This table lists the shear modulus and volume per atom of 10 crystals of space group I-4m2. All values were calculated with LDA in GPAW.

```
crystal,shear modulus (GPa),volume per atom (Å³)
Zn2CdS3,29.39,20.104
LuYV2O8,56.65,12.413
Al2BAs2P,55.86,18.447
LaLuV2O8,45.64,13.308
ZnHg2Te3,17.71,30.953
Be2CdS3,41.78,16.744
In3SbAs2,25.81,29.214
TiSi2C3,83.72,10.995
Lu2VPO8,66.28,11.683
Al2GaAs2P,44.23,21.568
```

Crystals with a larger volume per atom tend to have a lower shear modulus. Al2BAs2P and LaLuV2O8 break the pattern. Al2BAs2P has the larger volume per atom, at 18.447 Å³ against 13.308 Å³. Its shear modulus, 55.86 GPa, is higher than the 45.64 GPa of LaLuV2O8. The shear modulus spans a range from 17.71 GPa for ZnHg2Te3 to 83.72 GPa for TiSi2C3.